Computed density of states near the Fermi level and maximum atomic spin moment of selected crystals that contain vanadium

The table lists the density of states near the Fermi level and maximum atomic spin moment of 10 crystals that contain vanadium, calculated with LDA in GPAW 26.7.0. The calculations used structures previously relaxed with PBE.

| crystal | structure | DOS within 0.2 eV of the Fermi level (states/eV per atom) | max. spin moment of an atom (μB) |
|---|---|---|---|
| V6AuSi | Pm-3 | 1.8 | 0.0 |
| V3Ga | Pm-3n | 1.9 | 0.0 |
| HfVNiSi2 | I-4m2 | 1.0 | 0.0 |
| VNiSi | half-Heusler | 1.4 | 0.7 |
| TaVSe5 | I4mm | 0.7 | 0.0 |
| V2Te3 | R-3 | 1.2 | 1.9 |
| VO2 | I4_1/amd | 0.7 | 1.0 |
| TaVTe8 | P422 | 0.4 | 0.0 |
| Ta2NbV2CrC4 | Pm | 0.6 | 0.0 |
| TaVGe2 | R-3m | 0.9 | 0.0 |

In this set, maximum atomic spin moment and density of states near the Fermi level do not appear to be related in any clear way. The lowest density of states near the Fermi level in the table is that of TaVTe8 (0.4 states/eV per atom), and the highest density of states near the Fermi level is that of V3Ga (1.9 states/eV per atom). For the 4 crystals that contain tantalum, the density of states near the Fermi level averages 0.7 states/eV per atom. The other crystals average 1.3 states/eV per atom.